The table lists formation energies for 12 crystals that contain palladium, calculated with r2SCAN in GPAW. Mean atomic mass needs no calculation. The formula fixes it.

```
crystal,structure,formation energy (eV/atom),mean atomic mass (u)
PdSbSe,P2_13,-0.44,102.4
Ni2Pd4Sn3,Amm2,-0.34,99.9
NiPd2IrSi4,Pm,-0.55,72.0
PdPt2IrSi4,Pm,-0.67,100.1
BePd,CsCl type,-0.57,57.7
CuPd2Ge,Heusler,-0.30,87.3
AlCuPd2,Pmmm,-0.57,75.8
PdRh7Mo,Imm2,-0.12,102.5
CuPdSn8,C222,-0.01,112.0
Pd4Mo,I4/m,-0.08,104.3
PdGe,NiAs type,-0.33,89.5
PdTe,zinc blende,-0.18,117.0
```

- Of all entries, CuPdSn8 reaches the highest formation energy (-0.01 eV/atom), while PdPt2IrSi4 has the lowest (-0.67 eV/atom).
- As a rule, the entries with higher mean atomic masses also show higher formation energies.
- The trend breaks for PdSbSe and CuPd2Ge. Although the mean atomic mass of PdSbSe is higher, at 102.4 u against 87.3 u, its formation energy of -0.44 eV/atom is lower than the -0.30 eV/atom of CuPd2Ge.
- PdPt2IrSi4 and NiPd2IrSi4 also go against the tendency. The mean atomic mass of PdPt2IrSi4 is higher, 100.1 u compared with 72.0 u, while the formation energy of PdPt2IrSi4 is lower, -0.67 eV/atom compared with -0.55 eV/atom for NiPd2IrSi4.
- PdSbSe: mean atomic mass 102.4 u, formation energy -0.44 eV/atom. PdRh7Mo: mean atomic mass 102.5 u, formation energy -0.12 eV/atom. Close in mean atomic mass, far apart in formation energy.